**Data set on crystals with the cubic perovskite structure, with band gap and effective electron mass**

For 9 crystals with the cubic perovskite structure, band gap and effective electron mass were calculated with GLLB-SC in GPAW 26.7.0 and are given in the table. The crystal structures had been relaxed with PBEsol beforehand. The mean atomic mass came from the formula, not from the calculations.

```
crystal  band gap (eV)  mean atomic mass (u)  electron mass (mₑ)
SrZrO3           6.474                    45               0.593
BaZrO3           6.219                    55               0.577
CsCaF3          12.816                    46               0.487
CsCaH3           6.455                    35               0.476
CsCaBr3          8.196                    83               0.366
SnPbO3           3.582                    75               0.304
MgSnO3           3.813                    38               0.290
CaSnO3           4.028                    41               0.271
SrSnO3           3.606                    51               0.255
```

The largest effective electron mass was found for SrZrO3, at 0.593 mₑ. The smallest effective electron mass was that of SrSnO3, at 0.255 mₑ. Where the band gap was larger, the effective electron mass was mostly larger too. Against this tendency, CsCaBr3 had a larger band gap than BaZrO3 (8.196 eV and 6.219 eV) but a smaller effective electron mass (0.366 mₑ and 0.577 mₑ). Crystals that contain tin, 4 in all, averaged 0.280 mₑ in effective electron mass, against 0.500 mₑ for the remaining ones.